Mean nearest-neighbour distance, shear modulus and minimum optical phonon frequency were calculated for 11 crystals of space group P4mm with PBEsol in VASP and are collected below. The mean atomic mass needs no calculation and is given from the formula.

<table>
<tr><th>crystal</th><th>mean nearest-neighbour distance (Å)</th><th>shear modulus (GPa)</th><th>mean atomic mass (u)</th><th>min. optical phonon at Γ (cm⁻¹)</th></tr>
<tr><td>TiSnO3</td><td>1.95</td><td>38.4</td><td>43</td><td>72.11</td></tr>
<tr><td>TiPbTeO2</td><td>2.21</td><td>35.7</td><td>83</td><td>70.39</td></tr>
<tr><td>YSc2InN4</td><td>2.23</td><td>120.0</td><td>44</td><td>106.86</td></tr>
<tr><td>Al3CoNiPt</td><td>2.50</td><td>74.9</td><td>66</td><td>83.61</td></tr>
<tr><td>AlGaAu</td><td>2.55</td><td>27.6</td><td>98</td><td>55.33</td></tr>
<tr><td>TaAl3Ru2</td><td>2.57</td><td>109.8</td><td>77</td><td>116.08</td></tr>
<tr><td>Ti2CuAu</td><td>2.66</td><td>70.2</td><td>89</td><td>135.75</td></tr>
<tr><td>Cu2Ag2TeSe</td><td>2.66</td><td>12.8</td><td>92</td><td>30.72</td></tr>
<tr><td>Li2Ag2TeSe</td><td>2.73</td><td>16.2</td><td>73</td><td>58.63</td></tr>
<tr><td>KNaAl2Ge2</td><td>2.81</td><td>10.7</td><td>44</td><td>69.10</td></tr>
<tr><td>CsRbICl</td><td>3.38</td><td>4.7</td><td>95</td><td>24.46</td></tr>
</table>

Where the minimum optical phonon frequency is higher, the shear modulus is mostly higher too. Ti2CuAu vs YSc2InN4: the minimum optical phonon frequency of Ti2CuAu is higher (135.75 cm⁻¹ vs 106.86 cm⁻¹), its shear modulus lower (70.2 GPa vs 120.0 GPa). Contrary to the trend.

Another exception: the minimum optical phonon frequency of KNaAl2Ge2 is higher than that of AlGaAu (69.10 cm⁻¹ vs. 55.33 cm⁻¹), yet the shear modulus of KNaAl2Ge2 is lower (10.7 GPa vs. 27.6 GPa). Mean shear modulus: 21.6 GPa for the 3 crystals that contain tellurium, 57.0 GPa for the others. Whether every crystal listed here can be synthesized is not settled by calculations of this kind, and some are known only on paper.